### Band gap, energy above the bulk and layer spacing of sheets that contain hafnium

Below you find the band gap, energy above the bulk and layer spacing of 10 sheets that contain hafnium. None of these values were measured. They were calculated with rev-vdW-DF2 in Quantum ESPRESSO.

```
crystal,form,band gap (eV),energy above the bulk (J/m²),layer spacing (Å)
HfWSe4,2 layers,0.00,0.38,6.45
HfTe2,3 layers,0.00,0.37,6.73
HfTiTe2Se2,2 layers,0.00,0.36,6.45
ZrHf4S10,2 layers,1.08,0.35,5.85
Hf3TiS8,2 layers,0.71,0.35,5.82
ZrHfS4,2 layers,1.04,0.34,5.84
ZrHfTe2Se2,2 layers,0.00,0.34,6.55
Zr2Hf3S10,2 layers,1.08,0.33,5.86
ZrHfSe3S,3 layers,0.41,0.33,6.14
HfS2,4 layers,0.39,0.30,6.20
```

Now split the table into two groups. 6 crystals contain sulfur. Their mean band gap is 0.79 eV. The remaining crystals have a mean band gap of 0.00 eV. The band gap and the layer spacing tend to move in opposite directions. Where the band gap is larger, the layer spacing is usually smaller. A few crystals may not follow this. The trend has exceptions, and Zr2Hf3S10 and Hf3TiS8 are one example. Zr2Hf3S10 has a larger band gap than Hf3TiS8 (1.08 eV versus 0.71 eV). Still, the layer spacing of Zr2Hf3S10 is larger (5.86 Å versus 5.82 Å).